## Band gaps for a set of crystals that contain oxygen

For 10 crystals that contain oxygen, the band gaps were calculated with TPSS, using VASP, and are given in the following table. All calculations use structures relaxed beforehand with PBE. The mean atomic mass is determined by the formula alone and requires no calculation.

| crystal | mean atomic mass (u) | band gap (eV) |
|---|---|---|
| HfTaO4 (R-3m) | 71 | 0.0 |
| SrCaPt3O8 (R3m) | 65 | 1.0 |
| La2AlBiO6 (P4/mmm) | 61 | 0.0 |
| KTaAlBiO6 (P4mm) | 55 | 2.2 |
| Ba4TaNbAl2O12 (I4/mmm) | 53 | 0.7 |
| Zr3HfO8 (Amm2) | 48 | 4.3 |
| Sr3Mo2O7 (I4/mmm) | 47 | 0.0 |
| ZrGeO4 (P2_1/m) | 38 | 3.8 |
| Y2VCrO6 (P4/mmm) | 38 | 0.0 |
| Cr2MoO9 (Cmmm) | 29 | 0.0 |

Within this table, the mean atomic mass and the band gap show no clear relation.